**Crystals that contain titanium: volume per atom, maximum zone-centre phonon frequency without LO shift and longitudinal speed of sound**

For 11 crystals that contain titanium, the volume per atom, maximum zone-centre phonon frequency without LO shift and longitudinal speed of sound were calculated with PET-OMat-S using UPET, and the results are given below.

<table>
<tr><th>crystal</th><th>structure</th><th>volume per atom (Å³)</th><th>max. phonon at Γ, no LO shift (cm⁻¹)</th><th>longitudinal speed of sound (km/s)</th></tr>
<tr><td>TiMoCN</td><td>P4/mmm</td><td>10.1</td><td>548.17</td><td>8.004</td></tr>
<tr><td>TiNbAl2</td><td>Pmmm</td><td>16.5</td><td>310.06</td><td>6.490</td></tr>
<tr><td>Ti3CdN</td><td>Pm-3m</td><td>14.7</td><td>600.33</td><td>6.268</td></tr>
<tr><td>ZrTi9Ge6</td><td>Amm2</td><td>16.6</td><td>351.36</td><td>6.156</td></tr>
<tr><td>TiAl2</td><td>fluorite</td><td>19.9</td><td>324.50</td><td>5.784</td></tr>
<tr><td>TiCoNiMo</td><td>F-43m</td><td>13.0</td><td>233.77</td><td>5.728</td></tr>
<tr><td>Ti2Al5Ag</td><td>P2</td><td>16.6</td><td>307.88</td><td>5.633</td></tr>
<tr><td>Ti3Co4Ag</td><td>R-3m</td><td>13.2</td><td>289.26</td><td>5.446</td></tr>
<tr><td>TiAlCu6</td><td>Pmm2</td><td>12.6</td><td>283.59</td><td>5.179</td></tr>
<tr><td>TiCu2Ag</td><td>I-4m2</td><td>14.5</td><td>242.67</td><td>4.539</td></tr>
<tr><td>TiGa2Ag</td><td>Heusler</td><td>16.8</td><td>183.17</td><td>3.871</td></tr>
</table>

Of all entries, the maximum zone-centre phonon frequency without LO shift of Ti3CdN was highest (600.33 cm⁻¹), and that of TiGa2Ag was lowest (183.17 cm⁻¹). A higher longitudinal speed of sound generally went together with a higher maximum zone-centre phonon frequency without LO shift.

TiNbAl2 and ZrTi9Ge6 did not follow this tendency. TiNbAl2 had the higher longitudinal speed of sound of the two (6.490 km/s against 6.156 km/s), but its maximum zone-centre phonon frequency without LO shift of 310.06 cm⁻¹ was lower than the 351.36 cm⁻¹ of ZrTi9Ge6. A further case was recorded for TiCoNiMo and Ti3Co4Ag: although the longitudinal speed of sound of TiCoNiMo (5.728 km/s) was higher than that of Ti3Co4Ag (5.446 km/s), the maximum zone-centre phonon frequency without LO shift of TiCoNiMo (233.77 cm⁻¹) was lower than that of Ti3Co4Ag (289.26 cm⁻¹). Averaged over the 4 crystals that contain silver, the maximum zone-centre phonon frequency without LO shift was 255.75 cm⁻¹. For the remaining crystals the mean was 378.83 cm⁻¹. Although Ti3CdN and ZrTi9Ge6 were nearly matched in longitudinal speed of sound (6.268 km/s against 6.156 km/s), the maximum zone-centre phonon frequency without LO shift came out at 600.33 cm⁻¹ for Ti3CdN and 351.36 cm⁻¹ for ZrTi9Ge6.